Crystals of space group Cmcm: band gaps

The table holds calculated band gaps. It covers 10 crystals of space group Cmcm. The calculations used PBE0@PBE in GPAW. Structures: relaxed first with rev-vdW-DF2, a separate method. The mean atomic mass is taken directly from the formula.

```json
[
  {"crystal": "SnS", "band gap (eV)": 1.204, "mean atomic mass (u)": 75.4},
  {"crystal": "PbSe", "band gap (eV)": 1.713, "mean atomic mass (u)": 143.1},
  {"crystal": "InBr", "band gap (eV)": 2.122, "mean atomic mass (u)": 97.4},
  {"crystal": "InI", "band gap (eV)": 2.280, "mean atomic mass (u)": 120.9},
  {"crystal": "Pb3TeO6", "band gap (eV)": 2.625, "mean atomic mass (u)": 84.5},
  {"crystal": "AlInBN3", "band gap (eV)": 2.973, "mean atomic mass (u)": 32.4},
  {"crystal": "Pb3SeO6", "band gap (eV)": 3.745, "mean atomic mass (u)": 79.7},
  {"crystal": "AlGaBN3", "band gap (eV)": 4.278, "mean atomic mass (u)": 24.9},
  {"crystal": "Pb3SO6", "band gap (eV)": 4.609, "mean atomic mass (u)": 75.0},
  {"crystal": "Ge3SO6", "band gap (eV)": 4.688, "mean atomic mass (u)": 34.6}
]
```

The band gap is largest for Ge3SO6, 4.688 eV, and smallest for SnS, 1.204 eV. As a rule, the mean atomic mass is lower where the band gap is larger. The rule is not strict. An exception: InI has a larger band gap than SnS (2.280 eV against 1.204 eV). Its mean atomic mass is higher all the same (120.9 u against 75.4 u). Pb3SO6 is also an exception. Its band gap is larger than that of AlInBN3, 4.609 eV against 2.973 eV. Yet its mean atomic mass is higher: 75.0 u against 32.4 u. Series: Pb3SO6 4.609 eV, Pb3SeO6 3.745 eV, Pb3TeO6 2.625 eV. One element is replaced by the next one down its group. Each time the band gap drops.